Below are 12 crystals that contain carbon with their Fermi velocity and density of states near the Fermi level, each calculated with LDA using Elk. The crystal structures come from an earlier relaxation with a different method, PBE.

| crystal | structure | mean Fermi velocity (×10⁵ m/s) | DOS within 0.2 eV of the Fermi level (states/eV per atom) |
|---|---|---|---|
| W2SiC | P4/mmm | 4.984 | 0.601 |
| TaMoC2 | P-3m1 | 3.820 | 0.583 |
| TaVC2 | P4/mmm | 5.090 | 0.517 |
| NbC | P6_3/mmc | 5.671 | 0.479 |
| NbC | rock salt | 7.998 | 0.372 |
| TaC | rock salt | 9.342 | 0.324 |
| HfTiCN | R3m | 6.419 | 0.314 |
| HfTaC2 | P-3m1 | 5.794 | 0.300 |
| WC | wurtzite | 3.352 | 0.254 |
| MoC | WC type | 5.609 | 0.214 |
| ZrC | rock salt | 5.534 | 0.157 |
| TiC | rock salt | 5.524 | 0.155 |

The table reveals no clear link between the density of states near the Fermi level and the Fermi velocity. At 0.601 states/eV per atom, the density of states near the Fermi level of W2SiC is the highest in the table. The lowest density of states near the Fermi level belongs to TiC, with 0.155 states/eV per atom.